Computed values of the formation energy and band gap are given for 9 crystals that contain yttrium. We used RPBE within GPAW. The mean atomic mass follows from the composition. It is not an output of the calculations.

\begin{tabular}{lrrrr}
\hline
crystal & structure & mean atomic mass (u) & formation energy (eV/atom) & band gap (eV) \\
\hline
YRe2SiC & Cmcm & 100.3 & -0.4766 & 0.0 \\
Y2Re4Si2BC & C2/m & 100.2 & -0.4693 & 0.0 \\
YRe2SiB & Cmcm & 100.0 & -0.4356 & 0.0 \\
LuYGaN3 & Imm2 & 62.6 & -0.8796 & 1.1 \\
YInN2 & P3m1 & 57.9 & -0.5683 & 0.6 \\
YInN2 & R-3m & 57.9 & -0.5504 & 1.4 \\
LaYO3 & P3m1 & 55.2 & -3.2602 & 4.1 \\
YAlO3 & R-3c & 32.8 & -3.0582 & 5.1 \\
YScAl2O6 & R32 & 28.4 & -2.9842 & 4.0 \\
\hline
\end{tabular}

In most cases, the crystals with a larger band gap have a lower formation energy. YInN2 (R-3m) and LuYGaN3 form an exception. YInN2 (R-3m) leads in band gap, with 1.4 eV against 1.1 eV. Its formation energy is higher nonetheless, with -0.5504 eV/atom against -0.8796 eV/atom.